We calculated the effective hole mass and minimum direct gap of 13 crystals that contain gallium with HLE17 in VASP. The table gives the values. All structures used here had first been relaxed with r2SCAN.

```
crystal         structure  hole mass (mₑ)  minimum direct gap (eV)
Al3Ga2As3P2           R3m           0.266                      1.7
Na2GaInS4             I-4           0.970                      3.0
GaInAu2S4             I-4           0.325                      0.5
Al2GaAs2P           I-4m2           0.292                      2.0
Mg2GaCuSe4          I-42m           0.936                      1.8
TaGaPt       half-Heusler           0.143                      0.4
Li2GaInS4             I-4           0.951                      3.3
Al3Ga2As4P           Imm2           0.242                      1.7
Ga2BSbAs2            P3m1           0.126                      0.8
Al2GaSbAs2          I-4m2           0.191                      1.1
Al2GaBiAs2          I-4m2           0.080                      0.4
AlGa2In2P5            R3m           0.281                      1.3
Sc2GaIn2N5           R-3m           0.741                      2.0
```

A nearly equal effective hole mass did not mean a similar minimum direct gap: Mg2GaCuSe4 (0.936 mₑ) and Li2GaInS4 (0.951 mₑ) gave a minimum direct gap of 1.8 eV and 3.3 eV, respectively. Across the table, the minimum direct gap was generally larger for crystals whose effective hole mass was larger. The tendency did not hold for GaInAu2S4 and Al3Ga2As4P. Although the effective hole mass of GaInAu2S4 was larger (0.325 mₑ, compared with 0.242 mₑ), its minimum direct gap came out smaller (0.5 eV, compared with 1.7 eV).